The table lists the ionisation energy and electron affinity of 8 films with (100) faces, calculated with LAK in VASP 6.6.1. Before these calculations, the crystal structures were relaxed with PBE.

| crystal | crystal structure | film | ionisation energy (eV) | electron affinity (eV) |
|---|---|---|---|---|
| BaS2(100) | Cmmm | 8.6 Å | 3.64 | 2.25 |
| In5Sb3As2(100) | I-4m2 | 6.9 Å | 4.79 | 4.27 |
| TiO2(100) | C2/m | 11.7 Å | 7.93 | 4.60 |
| Pb6SeS5(100) | C2/m | 6.4 Å | 4.54 | 4.21 |
| AlGa2As3(100) | I-4m2 | 8.1 Å | 5.43 | 3.84 |
| GeO2(100) | rutile | 11.2 Å | 8.95 | 6.29 |
| Cd4HgS5(100) | I-4m2 | 8.4 Å | 6.24 | 4.42 |
| Ru2Sb2TeS(100) | P2_1 | 11.9 Å | 4.72 | 4.63 |

As a tendency, crystals with a higher ionisation energy also showed a larger electron affinity. This did not hold for AlGa2As3(100) and Ru2Sb2TeS(100). AlGa2As3(100) had a higher ionisation energy (5.43 eV, against 4.72 eV for Ru2Sb2TeS(100)), and yet its electron affinity was smaller: 3.84 eV against 4.63 eV. At the top of the range in electron affinity stood GeO2(100) with 6.29 eV, and at the bottom BaS2(100) with 2.25 eV.